Here we compare lattice parameter a and Young's modulus for 16 crystals with the zinc-blende structure. The values come from calculations with MACE-MPA-0, run in MACE.

<table>
<tr><th>crystal</th><th>a (Å)</th><th>Young's modulus (GPa)</th></tr>
<tr><td>AlN</td><td>4.41</td><td>293</td></tr>
<tr><td>MgO</td><td>4.60</td><td>134</td></tr>
<tr><td>ZnO</td><td>4.63</td><td>112</td></tr>
<tr><td>MoC</td><td>4.67</td><td>39</td></tr>
<tr><td>TaC</td><td>4.80</td><td>98</td></tr>
<tr><td>NbC</td><td>4.84</td><td>95</td></tr>
<tr><td>HfN</td><td>4.85</td><td>186</td></tr>
<tr><td>SrO</td><td>5.66</td><td>42</td></tr>
<tr><td>MgS</td><td>5.71</td><td>52</td></tr>
<tr><td>GaAs</td><td>5.74</td><td>85</td></tr>
<tr><td>GaGe</td><td>5.79</td><td>26</td></tr>
<tr><td>InP</td><td>5.98</td><td>75</td></tr>
<tr><td>CuI</td><td>6.08</td><td>37</td></tr>
<tr><td>CdSe</td><td>6.23</td><td>34</td></tr>
<tr><td>HgSe</td><td>6.29</td><td>36</td></tr>
<tr><td>LaAs</td><td>6.81</td><td>7</td></tr>
</table>

Young's modulus spans from 7 GPa for LaAs to 293 GPa for AlN. So AlN has the highest Young's modulus and LaAs the lowest Young's modulus. There is a tendency here. Crystals with a higher Young's modulus mostly show a smaller lattice parameter a. Not every crystal fits. GaAs has a higher Young's modulus than MoC (85 GPa against 39 GPa), but a larger lattice parameter a (5.74 Å against 4.67 Å). Look also at HfN and ZnO. With 186 GPa, HfN has the higher Young's modulus of the two, while ZnO has 112 GPa. In lattice parameter a, though, HfN comes out larger, with 4.85 Å against 4.63 Å for ZnO.